## Surface energy, mean nearest-neighbour distance, electron affinity and minimum direct gap of films that contain aluminium

This table holds calculated surface energy, mean nearest-neighbour distance, electron affinity and minimum direct gap for 9 films that contain aluminium. The calculations used r2SCAN and were run in the unnamed plane-wave code.

| crystal | crystal structure | film | surface energy (J/m²) | mean nearest-neighbour distance (Å) | electron affinity (eV) | minimum direct gap (eV) |
|---|---|---|---|---|---|---|
| AlGaIn3Sb5(11-20) | R3m | 6.8 Å | 0.500 | 2.74 | 4.5 | 0.7 |
| AlGaIn2P4(010) | Cm | 8.0 Å | 0.801 | 2.39 | 4.0 | 2.0 |
| GaAlAs2(100) | Pmn2_1 | 8.1 Å | 0.781 | 2.43 | 4.0 | 1.5 |
| AlIn4Sb5(010) | Cm | 4.6 Å | 0.395 | 2.73 | 3.7 | 1.6 |
| Sc3AlN4(010) | C2/m | 6.2 Å | 2.631 | 1.98 | 2.2 | 1.7 |
| Al4Sb3As(11-20) | R3m | 8.5 Å | 0.629 | 2.57 | 4.1 | 1.5 |
| Al3GaP2N2(11-20) | P3m1 | 3.5 Å | 0.459 | 1.97 | 3.0 | 3.1 |
| AlGa4P5(11-20) | R3m | 3.9 Å | 0.733 | 2.28 | 3.7 | 2.5 |
| Al4GaP5(100) | Imm2 | 3.9 Å | 0.805 | 2.28 | 3.6 | 2.7 |

The mean nearest-neighbour distance and the electron affinity tend to increase together in this table. AlIn4Sb5(010) and AlGaIn2P4(010) go against this tendency. AlIn4Sb5(010) has the larger mean nearest-neighbour distance of the two (2.73 Å against 2.39 Å). Yet its electron affinity is smaller: 3.7 eV against 4.0 eV. Splitting the table, the 3 crystals that contain antimony average 4.1 eV in electron affinity. The others average 3.4 eV.